Density of states near the Fermi level and work function for a set of films with (10-11) faces

We consider here 8 films with (10-11) faces, whose density of states near the Fermi level and work function were computed with PBEsol in SIESTA 5.4.2 and are listed in the table that follows. The calculations start from structures that had been relaxed with r2SCAN.

| crystal | crystal structure | film | DOS within 0.2 eV of the Fermi level (states/eV per atom) | work function (eV) |
|---|---|---|---|---|
| AlAg4(10-11) | R-3m | 7.5 Å | 0.235 | 4.180 |
| NbB2(10-11) | P6/mmm | 8.3 Å | 0.255 | 4.261 |
| Mo2O3(10-11) | R-3c | 9.7 Å | 0.362 | 3.929 |
| AlGa8Ni6(10-11) | R-3 | 11.1 Å | 0.432 | 4.442 |
| LaAu2(10-11) | P6/mmm | 10.8 Å | 0.754 | 2.966 |
| Ta6V7(10-11) | R-3m | 12.8 Å | 1.150 | 3.648 |
| Ag2Pd7(10-11) | P-31m | 10.6 Å | 1.534 | 4.779 |
| Ti(10-11) | hcp | 6.6 Å | 2.085 | 3.282 |

As far as these crystals are concerned, the work function and the density of states near the Fermi level seem to vary independently. No crystal in the table exceeds Ag2Pd7(10-11) in work function (4.779 eV), and none falls below LaAu2(10-11) (2.966 eV).